Using UPET 0.3.1, the minimum optical phonon frequency, mean nearest-neighbour distance and maximum zone-centre phonon frequency without LO shift of 13 crystals that contain phosphorus were calculated with PET-MAD-S 1.6. The results are set out in the table below.

```
crystal             min. optical phonon at Γ (cm⁻¹)  mean nearest-neighbour distance (Å)  max. phonon at Γ, no LO shift (cm⁻¹)
Al4Sb3P (P-4m2)                                62.0                                2.579                                386.56
AlGa3SbP5 (R3m)                                22.9                                2.383                                452.50
GaInAsP (R3m)                                  60.2                                2.434                                318.88
GaSb2As2P (I-4m2)                             -73.8                                2.602                                230.89
LiZnPSe4 (I-4)                                 57.6                                2.300                                424.41
Mo2SbP (P-6m2)                                163.9                                2.529                                381.34
Cd2Sn2AsP3 (C2)                                56.4                                2.551                                325.98
GaIn2AsP2 (Cm)                                 64.5                                2.450                                344.99
Al5Ga2As5P2 (R3m)                              39.6                                2.421                                448.14
Be2PbP2 (P-3m1)                                41.4                                2.387                                485.02
Nb2AsP (P-6m2)                                200.6                                2.565                                367.09
Ga2InAsP2 (Imm2)                               66.4                                2.423                                349.33
LiCu4As2P (P4/mmm)                            -93.2                                2.381                                508.03
```

By and large, the mean nearest-neighbour distance falls as the maximum zone-centre phonon frequency without LO shift rises in this table, so that a higher maximum zone-centre phonon frequency without LO shift usually means a smaller mean nearest-neighbour distance. An exception is Al4Sb3P: its maximum zone-centre phonon frequency without LO shift is higher than that of GaInAsP (386.56 cm⁻¹ against 318.88 cm⁻¹), yet its mean nearest-neighbour distance is larger (2.579 Å against 2.434 Å). Of all the crystals listed, GaSb2As2P has the largest mean nearest-neighbour distance (2.602 Å) and LiZnPSe4 the smallest (2.300 Å). A negative entry in this table of phonon frequencies should be read as an imaginary frequency, and it indicates that the structure is unstable in this form.